Calculated with r2SCAN+D3(BJ) in the unnamed code: change in volume per atom, density of states near the Fermi level and distance to the site's neighbours for 20 point defects in crystals that contain tungsten.

```
crystal	crystal structure	defect	change in volume (%)	DOS within 0.4 eV of the Fermi level (states/eV per atom)	mean distance to neighbours (Å)
Hf3W3Sb2	R32	25% Ge	-1.56	0.54	2.878
W2MoN3	Cm	V-doped, cell of 36 atoms	-0.82	0.50	2.148
NbWSe2S2	Pm	12.5% P	-0.19	0.48	2.427
WMo2SnTe8	Pm	As-doped, cell of 24 atoms	-1.61	0.43	2.570
NbWSeS3	Cm	Te-doped, cell of 24 atoms	1.50	0.40	2.747
TaWSe2S2	P3m1	25% As	-1.30	0.39	2.773
Hf3WSe8	Pmm2	P-doped, cell of 24 atoms	-1.49	0.36	2.521
W2Mo2Te5Se3	Pm	20% Sb	-1.76	0.35	2.742
Nb2WMoS8	Pmm2	Sb-doped, cell of 48 atoms	1.02	0.34	2.561
NbW2MoSe8	P3m1	In-doped, cell of 48 atoms	1.87	0.34	2.659
NbW2Se2S4	Cm	25% Al	2.30	0.33	2.504
W2Mo2Te7Se	Pm	Bi-doped, cell of 24 atoms	-1.12	0.31	2.836
Ta2WMoS8	Cm	Cl-doped, cell of 24 atoms	-0.13	0.31	2.508
TaW2MoS8	Pmm2	25% Nb	1.04	0.31	2.446
W2Te3Se	Pm	6.25% Nb	0.35	0.24	2.818
TaWMoS6	P3m1	Te-doped, cell of 36 atoms	2.14	0.24	2.705
W3MoTe4S4	Pm	As-doped, cell of 24 atoms	-0.53	0.23	2.522
ReWMo2Se8	Imm2	6.25% P	-2.24	0.22	2.415
NbW2MoS8	Pmm2	Br-doped, cell of 48 atoms	-0.07	0.19	2.594
TaW3Te2S6	P3m1	Cl-doped, cell of 36 atoms	-0.41	0.16	2.474
```

Sorting by distance to the site's neighbours gives no clear trend in density of states near the Fermi level.